# Calculated density, volume per atom and density of states near the Fermi level of crystals that contain silicon

Below are 9 crystals that contain silicon with their density, volume per atom and density of states near the Fermi level, as calculated using VASP with PBE. Mean atomic mass in the table comes from the chemical formula, not from the calculations.

| crystal | density (g/cm³) | mean atomic mass (u) | volume per atom (Å³) | DOS within 0.2 eV of the Fermi level (states/eV per atom) |
|---|---|---|---|---|
| SrZrCu4Si4 (P4mm) | 5.651 | 54.54 | 16.03 | 0.3 |
| Si2Ge2SnC (P3m1) | 4.595 | 55.36 | 20.01 | 0.3 |
| CoNi2Si6 (I4/mmm) | 4.857 | 38.31 | 13.10 | 0.2 |
| Hf2NbNiSi4 (Pm) | 8.231 | 77.61 | 15.66 | 0.4 |
| SrSi2Sn2 (P-3m1) | 4.629 | 76.24 | 27.35 | 0.3 |
| Si4C (Cm) | 2.628 | 24.87 | 15.71 | 0.1 |
| PdSi (I-4m2) | 7.068 | 67.25 | 15.80 | 0.5 |
| BaIn4Si3 (P4/mmm) | 5.352 | 85.11 | 26.41 | 0.5 |
| HfCoSi2 (Pmma) | 8.141 | 73.40 | 14.97 | 0.7 |

Of all entries, HfCoSi2 has the highest density of states near the Fermi level at 0.7 states/eV per atom, while Si4C has the lowest at 0.1 states/eV per atom. As a general tendency, a higher density goes with a higher density of states near the Fermi level in this table. Compare CoNi2Si6 with Si2Ge2SnC. The density of CoNi2Si6 is higher (4.857 g/cm³ against 4.595 g/cm³), yet its density of states near the Fermi level (0.2 states/eV per atom) is lower than that of Si2Ge2SnC (0.3 states/eV per atom). With a density of 8.231 g/cm³ for Hf2NbNiSi4 and 8.141 g/cm³ for HfCoSi2, the two are close in density. Their densities of states near the Fermi level, 0.4 states/eV per atom and 0.7 states/eV per atom, are not. With PBE, calculated volumes are usually a little larger than measured, and densities a little too low.